## Formation energies for crystals of space group Immm

We calculated the formation energies of 7 crystals of space group Immm with PBEsol, using SIESTA 5.4.2. The values are collected below. Only the mean atomic mass is not a calculated value. It is derived from the formula.

| crystal | formation energy (eV/atom) | mean atomic mass (u) |
|---|---|---|
| YSc2Al2N5 | −1.759 | 30 |
| CdPb2TeSe2 | −0.469 | 135 |
| In2Se3 | −0.437 | 93 |
| ZnPb2TeSe2 | −0.400 | 128 |
| HgPb2TeSe2 | −0.393 | 150 |
| Ni6Cu2AuSn3 | −0.117 | 86 |
| Ga4Mo | 0.091 | 75 |

The highest formation energy in the table belongs to Ga4Mo (0.091 eV/atom), the lowest to YSc2Al2N5 (−1.759 eV/atom). In this set, the mean atomic mass does not follow the formation energy in any clear way. Replacing the element by the next one down its group changes the formation energy in both directions: ZnPb2TeSe2 −0.400 eV/atom, CdPb2TeSe2 −0.469 eV/atom, HgPb2TeSe2 −0.393 eV/atom.